The densities of states near the Fermi level given here for 6 crystals that contain iodine were obtained by calculation, using LDA as implemented in PySCF 2.15.1. Structural relaxation was done beforehand with PBE+D3(BJ), and the values here were calculated on those structures. The mean atomic mass in the table is not a result of the calculations. It follows directly from the chemical formula.

```
crystal	DOS within 0.2 eV of the Fermi level (states/eV per atom)	mean atomic mass (u)
Hf2As2IBr (Pmm2)	0.101	118.9
VInP2I2 (P-6m2)	0.458	80.3
RhAsI (P3m1)	0.498	101.6
WPI (P-6m2)	0.512	113.9
BiI (rock salt)	0.829	167.9
NbPI (P-6m2)	0.938	83.6
```

The highest density of states near the Fermi level in the table belongs to NbPI, at 0.938 states/eV per atom. The lowest belongs to Hf2As2IBr, at 0.101 states/eV per atom. Comparing the mean atomic mass with the density of states near the Fermi level across the table, no clear pattern appears.